### Calculated distance to the site's neighbours, substitution energy and density of states near the Fermi level for lead-doped crystals

Here are 6 lead-doped crystals with their distance to the site's neighbours, substitution energy and density of states near the Fermi level. The values come from PBEsol calculations run in the unnamed plane-wave code.

| crystal | crystal structure | defect | mean distance to neighbours (Å) | substitution energy (eV) | DOS within 0.4 eV of the Fermi level (states/eV per atom) |
|---|---|---|---|---|---|
| Ni3Cu3Sb2 | P-4m2 | Pb-doped, cell of 32 atoms | 2.693 | 0.9 | 0.5 |
| InTe | rock salt | Pb-doped, cell of 32 atoms | 3.145 | 0.0 | 0.4 |
| Cu5Au3Sn8 | P2/m | Pb-doped, cell of 32 atoms | 2.850 | 0.4 | 0.3 |
| MgSi | P-1 | Pb-doped, cell of 36 atoms | 3.001 | 1.0 | 0.3 |
| Zn3Al2Pt3 | Pm | Pb-doped, cell of 32 atoms | 2.917 | 2.9 | 0.3 |
| CuAsS | Pnma | Pb-doped, cell of 48 atoms | 2.696 | 0.2 | 0.2 |

Within this table, knowing the distance to the site's neighbours doesn't help much in guessing the substitution energy.

All defects here are neutral. Their energies are for atoms exchanged with the pure elements.